Crystals that contain titanium: density and volume per atom

The density and volume per atom of 20 crystals that contain titanium are shown below. They were computed with VASP at the PBE level. The mean atomic mass is not a calculated result. It follows from the chemical formula.

```
crystal,structure,density (g/cm³),volume per atom (Å³),mean atomic mass (u)
K2Ti,cubic Laves,1.77,39.41,42
Ti2Ga3,P4/mmm,4.22,23.97,61
Ti2SnTe3,P-4m2,6.95,23.78,100
Ti2TeS,P-6m2,4.64,22.86,64
TiW3,P6/mmm,12.09,20.58,150
MgTiCd,P-6m2,5.11,19.98,62
TiTa7,Fm-3m,14.68,18.59,164
Li3Ti,Cu3Au type,1.61,17.66,17
TiAl5,P2/m,3.08,16.42,30
Ti2C,Fmmm,3.86,15.45,36
TiTa3Si8,P1,7.74,14.58,68
Ti2NbC3,I4/mmm,4.84,12.86,37
TiNi3Si4,Pm,5.45,12.82,42
TiO2,I4/m,3.64,12.15,27
ZrTi2C3,I4/mmm,5.49,11.24,37
Ti3H2,P-4m2,4.35,11.12,29
TiB4,P-43m,2.87,10.53,18
Ti2RuC3,P-3m1,6.40,10.07,39
TiB2N3,R-3m,3.27,9.44,19
TiCoH3,cubic perovskite,5.37,6.80,22
```

The density and the mean atomic mass tend to rise together. A higher density usually goes with a higher mean atomic mass. Compare TiCoH3 and K2Ti. The density is 5.37 g/cm³ for TiCoH3 and 1.77 g/cm³ for K2Ti. The mean atomic mass is 22 u for TiCoH3 and 42 u for K2Ti. So TiCoH3 has the higher density but the lower mean atomic mass.

The atoms of K2Ti are heavier than those of TiCoH3, yet K2Ti is less dense. The reason is their volume. Each atom of K2Ti takes up 39.41 Å³, against 6.80 Å³ for TiCoH3. Density is mean atomic mass divided by volume per atom, so the larger volume outweighs the higher mass. The density of TiTa7 is 14.68 g/cm³. This is the highest value in the table. The density of Li3Ti is the lowest, at 1.61 g/cm³.